### Calculated band gap and surface energy of films with (100) faces that contain oxygen

The band gap and surface energy of 9 films with (100) faces that contain oxygen were calculated with PBEsol by means of the unnamed code. The values are reported in the table below.

```
crystal         crystal structure    film  band gap (eV)  surface energy (J/m²)
LaTiO3(100)                  Pnma  11.2 Å           0.00                    1.2
Ca2PtO4(100)                 Pbam   5.7 Å           0.30                    1.8
V2CuO6(100)                   P-1  13.8 Å           0.46                    0.5
KAg2AsO4(100)               I-42m   8.8 Å           0.60                    0.3
ZnGeO3(100)                  Pnma  10.1 Å           1.55                    1.1
BiVO4(100)               I4_1/amd   7.3 Å           3.04                    0.3
Sr2TaGaO6(100)               I4/m  11.1 Å           3.30                    1.3
LaTaO4(100)                 I-4m2   8.0 Å           3.46                    0.5
LaScO3(100)                  Pnma  11.5 Å           3.61                    1.1
```

No clear relation between the surface energy and the band gap can be discerned in this table.